Calculated density of states near the Fermi level and net spin moment per atom of crystals that contain iron

The table below lists the density of states near the Fermi level and net spin moment per atom of 7 crystals that contain iron, calculated with PBE in GPAW 26.7.0.

```
crystal    structure  DOS within 0.2 eV of the Fermi level (states/eV per atom)  net moment per atom (μB)
MnFeNi2         C2/m                                                        1.5                      1.35
Cr3Fe3Ge2      P-6m2                                                        0.9                      0.73
AlFeAsN         P3m1                                                        0.8                      0.94
Cr3Fe3Pb2      P-6m2                                                        0.6                      0.94
Zn4FeCu       P6/mmm                                                        0.5                      0.39
FeCu2H6        Fm-3m                                                        0.5                      0.15
ScFe2RuO6         R3                                                        0.4                      0.10
```

- Of all entries, MnFeNi2 has the highest density of states near the Fermi level and ScFe2RuO6 the lowest density of states near the Fermi level, at 1.5 states/eV per atom and 0.4 states/eV per atom respectively.
- On the whole, a higher density of states near the Fermi level is accompanied by a larger net spin moment per atom.
- Cr3Fe3Ge2 and Cr3Fe3Pb2 go against this tendency. Cr3Fe3Ge2 has the higher density of states near the Fermi level of the two (0.9 states/eV per atom against 0.6 states/eV per atom). Yet its net spin moment per atom is smaller: 0.73 μB against 0.94 μB.